Calculated density, formation energy and mean nearest-neighbour distance of crystals of space group Cc

We calculated the density, formation energy and mean nearest-neighbour distance of 13 crystals of space group Cc using PBEsol as implemented in VASP 6.6.1, and the results are collected in the following table.

| crystal | density (g/cm³) | formation energy (eV/atom) | mean nearest-neighbour distance (Å) |
|---|---|---|---|
| GaIn2As3 | 5.5 | -0.2268 | 2.516 |
| MgInSiN3 | 4.8 | -0.8663 | 1.859 |
| Cu2GeSe3 | 5.7 | -0.2292 | 2.373 |
| LiSbSeS | 4.7 | -0.6876 | 2.608 |
| Zn3GaBN4 | 5.0 | -0.1801 | 1.756 |
| ScSbSe3 | 5.1 | -0.8432 | 2.716 |
| GaIn2N3 | 6.8 | -0.1974 | 2.018 |
| AlIn2P3 | 4.1 | -0.3252 | 2.425 |
| Cu2SnS3 | 4.8 | -0.3676 | 2.295 |
| TaCu3As2I2 | 6.8 | -0.0813 | 2.433 |
| SiO2 | 2.1 | -2.8837 | 1.616 |
| ScAgSeS | 4.4 | -1.0134 | 2.479 |
| Si2GeN4 | 4.3 | -0.8310 | 1.754 |

A higher density is mostly found in crystals whose formation energy is also higher. For AlIn2P3 and MgInSiN3 the tendency does not hold. With -0.3252 eV/atom, the formation energy of AlIn2P3 is higher than the -0.8663 eV/atom of MgInSiN3, yet its density, 4.1 g/cm³, is lower than 4.8 g/cm³. The 3 crystals that contain silicon have a mean density of 3.7 g/cm³, while the remaining ones average 5.3 g/cm³.